**Calculated band gap and formation energy of crystals that contain lead**

For 14 crystals that contain lead, the band gap and formation energy given here were calculated with rev-vdW-DF2, using VASP.

```
crystal            band gap (eV)  formation energy (eV/atom)
GePb4C3 (P6_3mc)            0.00                       1.258
SiGe2PbTe5 (P3m1)           0.00                      −0.062
MoPbSe4 (P3m1)              0.00                      −0.098
SnPbCS (R3m)                0.00                       0.467
GePb3C2 (P3m1)              0.00                       1.176
ZnPbSeS (Amm2)              0.00                      −0.387
HgPbSe2 (P-6m2)             0.00                      −0.103
Mg2CdPbO4 (P4mm)            0.22                      −1.708
Sn3Pb5TeSe7 (Pm)            0.24                      −0.502
MgPbSeS (Amm2)              0.31                      −0.751
SnPbSe2 (Amm2)              0.43                      −0.499
ZnPbSe2 (R3m)               0.68                      −0.509
TiPbSO2 (Pmm2)              0.75                      −1.952
Sn5PbO8 (P-1)               1.24                      −1.440
```

In general, the formation energy tends to be lower where the band gap is larger, though not in every case. SnPbSe2 goes against this trend. Its band gap is larger than that of Mg2CdPbO4, 0.43 eV against 0.22 eV. Yet its formation energy is higher, −0.499 eV/atom against −1.708 eV/atom. The formation energy is highest for GePb4C3 and lowest for TiPbSO2, with values of 1.258 eV/atom and −1.952 eV/atom.